### Computed mean nearest-neighbour distance, shear modulus and maximum zone-centre phonon frequency without LO shift across crystals that contain nickel

We report the mean nearest-neighbour distance, shear modulus and maximum zone-centre phonon frequency without LO shift of 11 crystals that contain nickel, calculated at the SevenNet-l3i5 level with SevenNet 0.13.0. Unlike the other columns, the mean atomic mass comes from the formula alone.

```
crystal    structure  mean nearest-neighbour distance (Å)  shear modulus (GPa)  mean atomic mass (u)  max. phonon at Γ, no LO shift (cm⁻¹)
CrNiTe2         Imm2                               2.6804                25.84                 91.47                                 208.9
HfNiO3           R3c                               2.0464                71.06                 57.04                                 703.3
TaCoNiIr        Pmmm                               2.6218                67.48                122.70                                 226.7
EuAl9NiPd      P-6m2                               2.5629                24.17                 46.66                                 461.9
NiPdGe      P6_3/mmc                               2.4984                36.27                 79.25                                 254.9
Hf2NiRu      Heusler                               2.7917                28.91                129.19                                 114.8
Al8NiCuW2     P4/mmm                               2.5636                49.69                 58.81                                 417.7
Co2NiRu2         R3m                               2.5259                76.73                 75.74                                 292.8
FeCoNi          P2/m                               2.4784                67.49                 57.82                                 249.5
V6NiSi          Pm-3                               2.3929                55.80                 49.05                                 324.1
CoNiSiGe      Pmn2_1                               2.3102                46.08                 54.59                                 386.4
```

Crystals with a higher mean atomic mass tend to have a lower maximum zone-centre phonon frequency without LO shift. For HfNiO3 and V6NiSi, the trend is reversed: 57.04 u against 49.05 u in mean atomic mass, but 703.3 cm⁻¹ against 324.1 cm⁻¹ in maximum zone-centre phonon frequency without LO shift, so the maximum zone-centre phonon frequency without LO shift of HfNiO3 is higher. The mean atomic mass barely separates HfNiO3 (57.04 u) from FeCoNi (57.82 u), whereas the maximum zone-centre phonon frequency without LO shift does (703.3 cm⁻¹ versus 249.5 cm⁻¹).